## Volume per atom and density for crystals that contain copper

This table holds calculated volume per atom and density for 8 crystals that contain copper. The method was PBE, and the program was VASP 6.6.1. The mean atomic mass was not computed in these runs. It is set by the composition.

```
crystal         structure  volume per atom (Å³)  mean atomic mass (u)  density (g/cm³)
CuMoH6              F-43m                   7.4                    21             4.62
NaCuH3   cubic perovskite                   8.6                    18             3.46
Cu2H             I4_1/amd                   8.9                    43             7.95
InCu3O3              P4mm                  13.1                    50             6.39
Al3Cu                Cmmm                  15.1                    36             3.96
CaCu4Bi             P-6m2                  18.8                    84             7.42
Rb2Cu              P6/mmm                  45.9                    78             2.83
Cs3Cu              I4/mmm                  66.2                   116             2.90
```

A larger volume per atom usually goes with a higher mean atomic mass in this table. Not all pairs follow the trend. NaCuH3 has a larger volume per atom than CuMoH6 (8.6 Å³ vs. 7.4 Å³). Its mean atomic mass is lower, though: 18 u vs. 21 u. Mean volume per atom: 8.3 Å³ for the 3 crystals that contain hydrogen, 31.8 Å³ for the others.